# How crystals of two elements compare in volume per atom and formation energy

Calculations with rVV10 in Quantum ESPRESSO supply the volume per atom and formation energy of 16 crystals of two elements, which the following table sets side by side.

| crystal | volume per atom (Å³) | formation energy (eV/atom) |
|---|---|---|
| SnS (Pnma) | 25.666 | -0.6042 |
| NbAs (I4_1md) | 18.242 | -0.5596 |
| BP (zinc blende) | 11.954 | -0.4312 |
| SiSe2 (CdI2 type) | 22.305 | -0.2388 |
| SiP (C2/m) | 20.977 | -0.1436 |
| V3Al (Pm-3n) | 13.947 | -0.1379 |
| ZrAg (P4/nmm) | 20.537 | -0.1301 |
| HgSe (wurtzite) | 31.095 | -0.1057 |
| Ta3Al (Pm-3n) | 17.776 | -0.0998 |
| TaW7 (Im-3m) | 16.561 | -0.0520 |
| NbW7 (Im-3m) | 16.557 | -0.0379 |
| ZrAg (CsCl type) | 20.661 | 0.0232 |
| InN (zinc blende) | 16.391 | 0.0286 |
| AsP3 (Cm) | 21.341 | 0.0359 |
| Sb3As (Cm) | 30.842 | 0.0527 |
| B3As (Cm) | 12.899 | 0.6301 |

No crystal here has a formation energy above that of B3As, 0.6301 eV/atom, and none falls below that of SnS, -0.6042 eV/atom. The volume per atom and the formation energy show no clear relation in this table.